Computed minimum direct gaps for crystals that contain mercury

Calculations with HSE06 in VASP gave the minimum direct gaps of 14 crystals that contain mercury, which are collected in the table below. Before these calculations, the structures had been relaxed using PBEsol. The column of mean atomic mass followed from the formula alone and was not part of the calculated results.

| crystal | structure | mean atomic mass (u) | minimum direct gap (eV) |
|---|---|---|---|
| HgSO4 | F-43m | 49 | 3.9 |
| HgF2 | fluorite | 80 | 2.9 |
| Li2HgSnSe3S | Cm | 75 | 1.9 |
| HgPbS2 | P-4m2 | 118 | 1.7 |
| ZnHgS2 | P-4m2 | 83 | 1.6 |
| Mg2HgTe2Se | I-4m2 | 97 | 1.6 |
| Mg4HgTe5 | R3m | 94 | 1.5 |
| ZnHgS2 | R3m | 83 | 1.5 |
| K4HgCS | R3m | 57 | 1.0 |
| ZnHgSe2 | P-4m2 | 106 | 0.9 |
| MgHgTeSe | P3m1 | 108 | 0.7 |
| HgCdSe2 | P6_3mc | 118 | 0.6 |
| NaCuHgTe2 | P-4m2 | 108 | 0.6 |
| Hg4SeS3 | P-43m | 122 | 0.3 |

On the whole, where the minimum direct gap was larger, the mean atomic mass was lower. Compared with K4HgCS, HgPbS2 had a larger minimum direct gap, 1.7 eV against 1.0 eV, and yet a higher mean atomic mass, 118 u against 57 u, contrary to the tendency. No crystal in the table exceeded HgSO4 in minimum direct gap (3.9 eV), and none fell below Hg4SeS3 (0.3 eV).